# Calculated volume per atom, density and formation energy for crystals of two elements

We calculated the volume per atom, density and formation energy for 9 crystals of two elements, using PBE in SIESTA 5.4.2, and collected the results in the table that follows.

| crystal | volume per atom (Å³) | density (g/cm³) | formation energy (eV/atom) |
|---|---|---|---|
| SiC (wurtzite) | 10.7 | 3.12 | -0.24 |
| Nb2O5 (I4/mmm) | 19.3 | 3.27 | -2.64 |
| LiI (wurtzite) | 33.7 | 3.30 | -1.51 |
| Al4Pd (Ccce) | 17.7 | 4.02 | -0.22 |
| Ca3Au (Pnma) | 32.6 | 4.04 | -0.48 |
| CuS (P6_3mc) | 18.1 | 4.39 | -0.12 |
| AlCd7 (P4/mmm) | 21.5 | 7.86 | 0.01 |
| WSi2 (P6/mmm) | 14.2 | 9.35 | 0.34 |
| CuMo3 (R-3m) | 15.3 | 9.54 | 0.40 |

Of all the crystals here, the formation energy is highest for CuMo3 (0.40 eV/atom) and lowest for Nb2O5 (-2.64 eV/atom). The density and the formation energy go the same way on the whole, in that the higher the one, the higher the other, as a rule rather than without fail. An exception is LiI: its density is higher than that of SiC (3.30 g/cm³ against 3.12 g/cm³), yet its formation energy is lower (-1.51 eV/atom against -0.24 eV/atom).